Crystals that contain silicon: estimated Vickers hardness, volume per atom, Poisson's ratio and longitudinal speed of sound

Listed below are 9 crystals that contain silicon with their estimated Vickers hardness, volume per atom, Poisson's ratio and longitudinal speed of sound, all calculated in tblite 0.8.0 with GFN1-xTB.

```
crystal          estimated Vickers hardness (GPa)  volume per atom (Å³)  Poisson's ratio  longitudinal speed of sound (km/s)
SiGe (Pmma)                                  5.81                23.102            0.286                                 6.0
Si5GeSn2 (Pm)                                4.42                24.468            0.301                                 5.2
Si2Ge3Sn (Cm)                                4.87                24.479            0.305                                 5.1
GeSiC2 (P3m1)                               18.16                11.800            0.233                                 8.9
Si3GeSn2 (Imm2)                              3.70                25.510            0.349                                 5.0
Si4GeSn (P3m1)                               4.78                23.863            0.309                                 5.7
SiGe8Sn3 (P31m)                              3.89                25.939            0.327                                 4.4
Si5Ge6Sn (P3m1)                              5.07                23.850            0.298                                 5.4
SiSn (C2/m)                                  3.75                27.400            0.334                                 4.7
```

A higher Poisson's ratio mostly goes with a lower estimated Vickers hardness. One exception is Si2Ge3Sn. It has a higher Poisson's ratio than Si5GeSn2, 0.305 against 0.301, but a higher estimated Vickers hardness, 4.87 GPa against 4.42 GPa. Of the crystals listed, Si3GeSn2 has the highest Poisson's ratio, at 0.349, and GeSiC2 the lowest, at 0.233.